### Point defects in crystals that contain nitrogen: calculated outward shift of the neighbours, maximum shift of a host atom and defect formation energy

We report the outward shift of the neighbours, maximum shift of a host atom and defect formation energy of 13 point defects in crystals that contain nitrogen. Every value results from a calculation with PET-OMat-S+D3(BJ) in UPET.

```
crystal,crystal structure,defect,mean outward shift of neighbours (Å),max. shift of a host atom (Å),defect formation energy (eV)
Sc2AlInN4,P2/m,"Sc-on-In antisite, cell of 32 atoms",-0.046,0.057,-4.7
Ga2AsN,P-4m2,"Ga-on-As antisite, cell of 32 atoms",0.061,0.324,1.0
Ge3Sn3N8,Pm,"N vacancy (site 5 of 8), cell of 27 atoms",-0.049,0.122,2.3
Si5GeN8,Pm,"Ge-on-Si antisite (site 4 of 5), cell of 28 atoms",0.080,0.094,2.5
Ge3N4,P31c,"N vacancy (site 2 of 4), cell of 27 atoms",-0.072,0.074,2.6
Si3N4,P6_3/m,"N vacancy (site 1 of 2), cell of 41 atoms",-0.060,0.061,2.6
Sc2AlIn2N5,R3m,"In-on-Al antisite, cell of 40 atoms",0.114,0.122,2.9
Y3ScIn2N6,Pmmm,"In vacancy, cell of 23 atoms",0.209,0.252,3.9
Mg2SiSnN4,I-4,"Sn-on-Mg antisite (site 1 of 2), cell of 32 atoms",0.166,0.365,4.3
Al2GaInN4,P-42m,"In vacancy, cell of 31 atoms",0.024,0.055,6.1
SiGe3Sn2N8,R3m,"Sn vacancy (4-fold site), cell of 27 atoms",0.022,0.054,8.1
InAlN2,P3m1,"Al vacancy, cell of 35 atoms",0.293,0.409,8.7
Si3Ge3N8,P-6,"Si vacancy, cell of 27 atoms",0.095,0.196,11.6
```

A larger maximum shift of a host atom mostly goes with a larger outward shift of the neighbours in this set. The trend does not hold for the N vacancy in Ge3N4 and the Sn vacancy in SiGe3Sn2N8. Although the maximum shift of a host atom of the N vacancy in Ge3N4 is larger (0.074 Å against 0.054 Å), its outward shift of the neighbours is smaller (−0.072 Å against 0.022 Å). The largest maximum shift of a host atom belongs to the Al vacancy in InAlN2 (0.409 Å) and the smallest maximum shift of a host atom to the Sn vacancy in SiGe3Sn2N8 (0.054 Å).